Point defects in crystals that contain calcium: maximum shift of a host atom, density of states near the Fermi level and defect formation energy

Given below: maximum shift of a host atom, density of states near the Fermi level and defect formation energy of 10 point defects in crystals that contain calcium. All values were calculated with r2SCAN, using the unnamed code.

| crystal | crystal structure | defect | max. shift of a host atom (Å) | DOS within 0.4 eV of the Fermi level (states/eV per atom) | defect formation energy (eV) |
|---|---|---|---|---|---|
| CaHfNi2C2 | P-4m2 | Ni-on-C antisite, cell of 24 atoms | 0.294 | 0.52 | 3.2 |
| Ca2Al7Cu | P4mm | Ca vacancy (next to 12 Al and 4 Cu), cell of 39 atoms | 0.119 | 0.28 | 3.1 |
| CaAu5 | F-43m | O interstitial, cell of 25 atoms | 0.533 | 0.26 | -0.5 |
| CaLaSn | P6_3/mmc | Ca vacancy, cell of 35 atoms | 0.392 | 0.58 | 0.7 |
| CaMg2 | P6_3/mmc | Mg-on-Ca antisite, cell of 36 atoms | 0.077 | 0.59 | 0.2 |
| CaRh2 | cubic Laves | O interstitial, cell of 25 atoms | 0.321 | 0.75 | -1.5 |
| CaAu2Ge2 | I4/mmm | H interstitial, cell of 26 atoms | 0.599 | 0.29 | 0.6 |
| CaAl8Au4Si | P4mm | Au-on-Al antisite (site 1 of 4), cell of 28 atoms | 0.102 | 0.27 | -0.1 |
| Ca2In8Ag | P4/mmm | In vacancy (site 1 of 3), cell of 32 atoms | 0.181 | 0.40 | 0.6 |
| Ca3Al2Ge2 | Immm | Ge interstitial, cell of 36 atoms | 1.217 | 0.27 | 1.1 |

Maximum shift of a host atom and defect formation energy appear unrelated in these data. The highest defect formation energy belongs to the Ni-on-C antisite in CaHfNi2C2, at 3.2 eV. The lowest belongs to the O interstitial in CaRh2, at -1.5 eV.

Defect energies are given for neutral defects, with atoms exchanged with the pure elements.